**Computed density and volume per atom for a set of crystals of three elements**

Calculations with r2SCAN in the unnamed plane-wave code provided the density and volume per atom of 9 crystals of three elements, which are presented in the following table. The mean atomic mass is determined by the formula of each crystal and is therefore independent of the calculations.

```
crystal	density (g/cm³)	mean atomic mass (u)	volume per atom (Å³)
NaGaTe2 (I-42d)	4.26	87	33.87
Al3Sb2As (P3m1)	4.06	67	27.23
CaZn2Sb2 (P-3m1)	5.40	83	25.49
Ga2HgSn (Cm)	8.46	115	22.51
K3VO4 (I-42m)	2.40	29	20.10
TaAgS3 (Cmcm)	6.86	77	18.63
Cu5Au5Sn2 (P2)	13.45	128	15.85
MnRu2Ge (Heusler)	10.31	82	13.28
Fe2Co3Cu3 (P4mm)	8.73	60	11.39
```

Crystals with a larger volume per atom tend to have a lower density, although the trend is not without exceptions. NaGaTe2 and K3VO4 go against this tendency. NaGaTe2 has the larger volume per atom of the two (33.87 Å³ against 20.10 Å³). Yet its density is higher: 4.26 g/cm³ against 2.40 g/cm³. Since the mean atomic mass of NaGaTe2, 87 u, exceeds that of K3VO4, 29 u, the density of NaGaTe2 is higher despite its larger volume per atom.